### Calculated maximum shift of a host atom, outward shift of the neighbours and gap between filled and empty levels for point defects in crystals that contain silicon

Below are 7 point defects in crystals that contain silicon. Their maximum shift of a host atom, outward shift of the neighbours and gap between filled and empty levels come from PBEsol calculations carried out in VASP.

\begin{tabular}{lrrrrr}
\hline
crystal & crystal structure & defect & max. shift of a host atom (Å) & mean outward shift of neighbours (Å) & gap between filled and empty levels (eV) \\
\hline
Si2GeSnO8 & Cmm2 & Ge-on-Si antisite (site 1 of 2), cell of 24 atoms & 0.086 & 0.1 & 2.35 \\
Si4SnC5 & P3m1 & Si-on-C antisite (site 2 of 5), cell of 40 atoms & 0.292 & 0.2 & 0.20 \\
SiC & P3m1 & Si vacancy (site 3 of 5), cell of 39 atoms & 0.326 & 0.3 & 0.40 \\
Si9Ge & R3m & Si vacancy (site 5 of 9), cell of 39 atoms & 0.524 & -0.2 & 0.00 \\
SiGe11 & P3m1 & Si-on-Ge antisite (site 8 of 11), cell of 48 atoms & 0.051 & 0.0 & 0.00 \\
WMoSi4 & P2 & Mo vacancy (site 1 of 3), cell of 35 atoms & 0.117 & -0.1 & 0.00 \\
Co4Si3Ge & R3 & Ge-on-Co antisite (next to 6 Co, 1 Ge and 6 Si), cell of 32 atoms & 0.219 & 0.1 & 0.00 \\
\hline
\end{tabular}

The maximum shift of a host atom and the outward shift of the neighbours vary here without a clear connection. Of all entries, the Si vacancy in Si9Ge has the largest maximum shift of a host atom (0.524 Å) and the Si-on-Ge antisite in SiGe11 has the smallest (0.051 Å).